Table of band gaps for crystals that contain potassium

The table lists the band gaps of 15 crystals that contain potassium, calculated with LDA in FLEUR. Relaxation of the structures was done separately, with PBEsol, before the present calculations. The mean atomic mass is not a computed result. It follows from the chemical formula. The band gaps from LDA are, as a rule, smaller than measured ones.

| crystal | band gap (eV) | mean atomic mass (u) |
|---|---|---|
| KLi3F4 (Pm-3m) | 5.70 | 17 |
| KNa3F4 (Pm-3m) | 5.30 | 23 |
| KNaF2 (P4/mmm) | 5.34 | 25 |
| KCrF3 (cubic perovskite) | 0.00 | 30 |
| KZnF3 (cubic perovskite) | 3.63 | 32 |
| KMgCl3 (cubic perovskite) | 4.16 | 34 |
| KNbO3 (cubic perovskite) | 1.50 | 36 |
| K3P (P6_3/mmc) | 0.15 | 37 |
| KPdF3 (cubic perovskite) | 0.00 | 41 |
| KSnF3 (cubic perovskite) | 1.47 | 43 |
| KHgF3 (cubic perovskite) | 0.28 | 59 |
| K4AlAgSn2 (C2/m) | 0.20 | 66 |
| K2SnBr6 (Fm-3m) | 0.89 | 75 |
| KGa2In2 (I4/mmm) | 0.00 | 82 |
| KIn2TlC2 (P-6m2) | 0.00 | 83 |

A larger band gap generally goes with a lower mean atomic mass. An exception is KSnF3. With a larger band gap than KCrF3 (1.47 eV and 0.00 eV), it has the higher mean atomic mass (43 u and 30 u).